Band gap, effective electron mass, effective hole mass and density computed for crystals that contain tellurium

The following table reports the band gap, effective electron mass, effective hole mass and density of 12 crystals that contain tellurium. All values were computed at the r2SCAN level with VASP 6.6.1.

```
crystal	band gap (eV)	electron mass (mₑ)	hole mass (mₑ)	density (g/cm³)
Cu2HgSiTe4 (Pmn2_1)	0.41	0.07	0.195	6.4
Al3InCu2Au2Te8 (C2)	0.90	0.09	0.215	6.1
Zn2Cd2HgTe5 (Cm)	0.89	0.08	0.192	6.1
Zn7HgTe8 (Pm)	1.27	0.10	0.237	5.9
Cd8Te7Se (Pmm2)	1.02	0.09	0.239	5.6
Zn2TeSe (Pm)	1.50	0.12	0.254	5.5
Cd4TeSe2S (P-42m)	0.95	0.10	0.248	5.4
Mn2PbTe2Se (Imm2)	0.62	1.15	0.514	5.3
Cd4TeS3 (P-43m)	1.12	0.13	0.294	5.0
Mg4Hg2Te4SeS (C2)	1.37	0.16	0.357	5.0
Y2MgTe4 (P-6m2)	1.33	0.97	0.743	4.2
KNa3Te2O6 (P-3)	3.91	1.46	1.697	3.9
```

For most of the crystals, a higher density goes together with a smaller band gap. One departure from the trend involves Zn7HgTe8 and Mn2PbTe2Se: Zn7HgTe8 has the higher density of the two (5.9 g/cm³ versus 5.3 g/cm³) but the larger band gap (1.27 eV versus 0.62 eV). Another departure concerns Zn2TeSe, whose density of 5.5 g/cm³ exceeds the 5.0 g/cm³ of Cd4TeS3, while its band gap of 1.50 eV is larger than the 1.12 eV obtained for Cd4TeS3. Among the crystals considered, KNa3Te2O6 has the largest band gap (3.91 eV) and Cu2HgSiTe4 the smallest (0.41 eV).